The table below lists the density and electron–phonon coupling constant of 10 crystals that contain aluminium. All values were calculated with PBEsol in the unnamed plane-wave code.

\begin{tabular}{lrr}
\hline
crystal & density (g/cm³) & electron–phonon coupling λ \\
\hline
Hf2Al (I4/mcm) & 10.7 & 0.56 \\
Al3NiPtRh (P4mm) & 9.3 & 0.45 \\
TiAl5 (R-3c) & 3.2 & 0.42 \\
TiNbAl2 (I-4m2) & 5.0 & 0.36 \\
Al3NiPtRu (P4mm) & 9.2 & 0.31 \\
BaAl4 (I4/mmm) & 3.6 & 0.30 \\
Al3NiCu2 (P4/mmm) & 5.9 & 0.30 \\
Al3Os2 (I4/mmm) & 11.3 & 0.24 \\
Al2CoRu (Heusler) & 7.2 & 0.17 \\
AlCuPt2 (P3m1) & 14.3 & 0.16 \\
\hline
\end{tabular}

- Of all the entries, AlCuPt2 shows the highest density (14.3 g/cm³), while TiAl5 shows the lowest density (3.2 g/cm³).
- Within this table, the density and the electron–phonon coupling constant show no clear relation to each other.
- Among the crystals in the table, 3 contain platinum. Their mean density is 10.9 g/cm³, compared with 6.7 g/cm³ for the remainder.